Defect formation energy, outward shift of the neighbours and maximum shift of a host atom for a set of point defects in crystals that contain mercury

The entries in the table are the defect formation energy, outward shift of the neighbours and maximum shift of a host atom of 7 point defects in crystals that contain mercury, computed with MACE-MPA-0 in MACE.

| crystal | crystal structure | defect | defect formation energy (eV) | mean outward shift of neighbours (Å) | max. shift of a host atom (Å) |
|---|---|---|---|---|---|
| Zn3Hg2S5 | R3m | Hg-on-S antisite (site 2 of 5), cell of 30 atoms | 2.99 | 0.452 | 0.5 |
| CdHgAsI | R3m | I vacancy, cell of 27 atoms | 1.83 | 0.293 | 0.4 |
| Cs2HgO2 | I4/mmm | Cs vacancy, −2% biaxial strain in the (001) plane, cell of 24 atoms | 2.11 | 0.237 | 0.3 |
| Zn4HgTe5 | R3m | Hg-on-Zn antisite (site 1 of 4), cell of 30 atoms | 0.68 | 0.143 | 0.2 |
| Cd2Hg2Te3Se | R3m | Te-on-Hg antisite (next to 3 Se and 1 Te), cell of 32 atoms | 1.10 | 0.048 | 0.2 |
| KHgSb | P6_3/mmc | Hg-on-Sb antisite, cell of 24 atoms | 0.65 | −0.034 | 0.0 |
| Cd4HgTe4Se | Imm2 | Cd vacancy (next to 1 Se and 3 Te), cell of 29 atoms | 1.51 | −0.183 | 0.5 |

The defect formation energy and the maximum shift of a host atom go roughly hand in hand: a higher defect formation energy usually comes with a larger maximum shift of a host atom. An exception is found in the Cs vacancy in Cs2HgO2 and the Cd vacancy in Cd4HgTe4Se, where the crystal with the higher defect formation energy, the Cs vacancy in Cs2HgO2 (2.11 eV against 1.51 eV), has the smaller maximum shift of a host atom, 0.3 Å against 0.5 Å. The 3 crystals that contain tellurium have a mean defect formation energy of 1.10 eV, compared with 1.90 eV for the rest. The defect formation energy ranges from 0.65 eV for the Hg-on-Sb antisite in KHgSb to 2.99 eV for the Hg-on-S antisite in Zn3Hg2S5. The defects considered here are neutral, and their energies refer to atoms exchanged with the pure elements.